The following table presents calculated values of the bulk modulus and Young's modulus for 7 crystals of space group Im-3m. The calculations were performed in LAMMPS with MEAM. The mean atomic mass requires no calculation. It is obtained from the formula of each crystal.

```
crystal,mean atomic mass (u),bulk modulus (GPa),Young's modulus (GPa)
Li7Mg,9.1,8.27,8.4
Li3Mg5,17.8,19.61,30.5
LiMg7,22.1,33.94,45.2
Al4Co3Ni,42.9,165.93,168.4
Mn3Fe5,55.5,159.90,201.0
Fe4Co3Ni,57.4,210.95,185.5
Mn3Co5,57.4,182.52,93.3
```

The bulk modulus ranges from 8.27 GPa for Li7Mg to 210.95 GPa for Fe4Co3Ni. A tendency can be observed for the mean atomic mass to be higher in crystals whose bulk modulus is higher, though not without exceptions.

Al4Co3Ni departs from this tendency: its bulk modulus is higher than that of Mn3Fe5 (165.93 GPa against 159.90 GPa), yet its mean atomic mass is lower (42.9 u against 55.5 u). Averaged over the 3 crystals that contain magnesium, the bulk modulus is 20.61 GPa. For the others, the mean is 179.82 GPa.